Calculations with r2SCAN in VASP 6.6.1 give the change in volume per atom and density of states near the Fermi level shown here. The set holds 10 point defects in crystals that contain tungsten.

| crystal | crystal structure | defect | change in volume (%) | DOS within 0.4 eV of the Fermi level (states/eV per atom) |
|---|---|---|---|---|
| Hf2WMoO10 | Cm | Nb-doped, cell of 28 atoms | −0.36 | 0.053 |
| W3MoSi8 | P2/m | 6.25% As | 1.01 | 0.159 |
| Ir3WO8 | R-3 | 12.5% N | 0.13 | 0.175 |
| WMoSi4 | P2_1/m | 12.5% Bi | 9.35 | 0.225 |
| HfWN2 | P-6m2 | Cl-doped, cell of 36 atoms | 2.33 | 0.242 |
| Ta2WSi6 | C222 | 16.7% Sn | 7.64 | 0.242 |
| WB2 | P6_3/mmc | Mo-doped, cell of 48 atoms | 0.01 | 0.260 |
| WSi2 | I4/mmm | 25% Ga, −0.5% biaxial strain in the (001) plane | 2.72 | 0.271 |
| NbWC | P4/nmm | Zr-doped, cell of 24 atoms | 1.13 | 0.428 |
| W2MoN3 | R32 | 25% Ta | 0.95 | 0.493 |

Knowing the density of states near the Fermi level of a crystal here does not help predict its change in volume per atom. At the top of the range is W2MoN3 with 25% Ta, with the highest density of states near the Fermi level: 0.493 states/eV per atom. At the bottom is Nb-doped Hf2WMoO10, with 0.053 states/eV per atom.